This table gives calculated density, density of states near the Fermi level and volume per atom for 14 crystals of space group Amm2. The calculations used r2SCAN and were run in the unnamed plane-wave code. The chemical formula fixes the mean atomic mass, so this quantity requires no calculation.

| crystal | density (g/cm³) | mean atomic mass (u) | DOS within 0.2 eV of the Fermi level (states/eV per atom) | volume per atom (Å³) |
|---|---|---|---|---|
| Ta2WCN2 | 15.177 | 98 | 0.04 | 10.7 |
| Ga3InAsN3 | 6.144 | 55 | 0.06 | 14.9 |
| Si7C | 2.482 | 26 | 0.06 | 17.4 |
| Si5Pb3 | 5.896 | 95 | 0.18 | 26.8 |
| Mg6CuSb | 3.232 | 41 | 0.27 | 21.3 |
| Mg6PdSb | 3.688 | 47 | 0.41 | 21.1 |
| ZrHf2TiN2 | 9.809 | 87 | 0.41 | 14.8 |
| InAlSb2 | 5.894 | 96 | 0.42 | 27.1 |
| Zr3TiN2 | 6.380 | 58 | 0.46 | 15.2 |
| Ti2TaPd3Ge3 | 9.626 | 90 | 0.46 | 15.6 |
| ZrTiW2N2 | 11.250 | 89 | 0.64 | 13.2 |
| Y2AlRe2Sb | 9.203 | 116 | 0.64 | 21.0 |
| Cu5RhMo2 | 9.832 | 77 | 0.72 | 12.9 |
| CsSN | 3.801 | 60 | 0.92 | 26.1 |

The largest volume per atom belongs to InAlSb2 (27.1 Å³), the smallest to Ta2WCN2 (10.7 Å³). In most cases, a crystal with a larger volume per atom than another has the lower density of the two. Compared with Si7C, Si5Pb3 has a larger volume per atom (26.8 Å³ versus 17.4 Å³) but a higher density (5.896 g/cm³ versus 2.482 g/cm³), contrary to the general pattern. Because density is mean atomic mass divided by volume per atom, a larger volume can be outweighed by heavier atoms. This is the case for Si5Pb3, whose atoms average 95 u against 26 u for Si7C, making it the denser crystal. The density of Mg6PdSb is 3.688 g/cm³, that of Y2AlRe2Sb is 9.203 g/cm³, even though their volume per atom is nearly identical (21.1 Å³ and 21.0 Å³).

Whether every one of these crystals can actually be made is not settled by such calculations. Some are known only on paper.